Calculated values: mean nearest-neighbour distance and formation energy of crystals that contain titanium

We calculated the mean nearest-neighbour distance and formation energy of 14 crystals that contain titanium with PET-MAD-S 1.6 in UPET 0.3.1. The table collects the results.

| crystal | structure | mean nearest-neighbour distance (Å) | formation energy (eV/atom) |
|---|---|---|---|
| HfTi2TaSi4 | Pmmm | 2.605 | -0.41 |
| HfTi3N4 | P4/mmm | 2.104 | -1.96 |
| HfTiNbN3 | Imm2 | 2.171 | -1.69 |
| Ti3Ta5C4 | P3m1 | 2.289 | -0.68 |
| Ti3CN2 | I4/mmm | 2.115 | -1.71 |
| TiTa2Nb2Ru5 | P4/mmm | 2.703 | -0.42 |
| TiSi | zinc blende | 2.495 | 0.68 |
| TiCu4Ru | F-43m | 2.497 | -0.08 |
| Ti2WMoSi4 | Pmm2 | 2.604 | -0.30 |
| Hf2TiN3 | P-3m1 | 2.208 | -1.93 |
| Ti4Al3 | P6/mmm | 2.559 | -0.39 |
| TiSi2Ge3N8 | Pm | 1.780 | -0.76 |
| Ti6WMoC2N2 | C2 | 2.047 | -0.97 |
| Zr2HfTi2N5 | Immm | 2.199 | -1.93 |

- The mean nearest-neighbour distance ranges from 1.780 Å for TiSi2Ge3N8 to 2.703 Å for TiTa2Nb2Ru5.
- Where the formation energy is higher, the mean nearest-neighbour distance is mostly larger as well.
- One exception is TiSi, whose formation energy (0.68 eV/atom) is higher than that of TiTa2Nb2Ru5 (-0.42 eV/atom) while its mean nearest-neighbour distance (2.495 Å) is smaller than that of TiTa2Nb2Ru5 (2.703 Å).